# Computed formation energy, minimum direct gap and density for crystals of three elements

We calculated the formation energy, minimum direct gap and density of 17 crystals of three elements with LDA, using GPAW 26.7.0, and list them in the following table.

| crystal | structure | formation energy (eV/atom) | minimum direct gap (eV) | density (g/cm³) |
|---|---|---|---|---|
| NaAlS2 | I4_1/amd | -1.1961 | 2.5 | 2.742 |
| Mg3ICl5 | P31m | -1.9717 | 4.6 | 2.963 |
| Ca2AsBr | R-3m | -1.7248 | 1.4 | 3.736 |
| CaBe2As2 | P-3m1 | -0.6663 | 1.3 | 4.115 |
| MgCd2S3 | P3m1 | -0.9653 | 1.5 | 4.137 |
| Si5SnN8 | I-4 | -1.0478 | 3.7 | 4.289 |
| CaMoO4 | I4_1/a | -2.9136 | 3.5 | 4.562 |
| NaBiS2 | I4_1/amd | -0.8363 | 0.8 | 5.553 |
| TiSnO3 | Amm2 | -2.5838 | 1.8 | 5.936 |
| CsLuS2 | R-3m | -1.9683 | 2.4 | 5.994 |
| Cd5HgTe6 | P3m1 | -0.3285 | 0.3 | 6.474 |
| CaHfO3 | cubic perovskite | -3.5373 | 3.8 | 6.721 |
| Hf3Se2S4 | P-3m1 | -1.5798 | 1.2 | 7.058 |
| SrHfO3 | cubic perovskite | -3.6780 | 3.9 | 7.732 |
| YTaO4 | P-4m2 | -3.4796 | 2.8 | 8.505 |
| SrHfN2 | R-3m | -1.7200 | 0.7 | 8.934 |
| HfRhAs | half-Heusler | -0.9852 | 0.5 | 11.095 |

Crystals with a larger minimum direct gap tend to have a lower formation energy. Exceptions exist. One is MgCd2S3, whose minimum direct gap of 1.5 eV is larger than the 0.7 eV of SrHfN2, while its formation energy of -0.9653 eV/atom is higher than the -1.7200 eV/atom of SrHfN2.

The comparison of Si5SnN8 with TiSnO3 also runs against the tendency. Si5SnN8 has a larger minimum direct gap, 3.7 eV compared with 1.8 eV, while its formation energy, -1.0478 eV/atom, is higher than that of TiSnO3, -2.5838 eV/atom. Values of minimum direct gap range from 0.3 eV for Cd5HgTe6 to 4.6 eV for Mg3ICl5.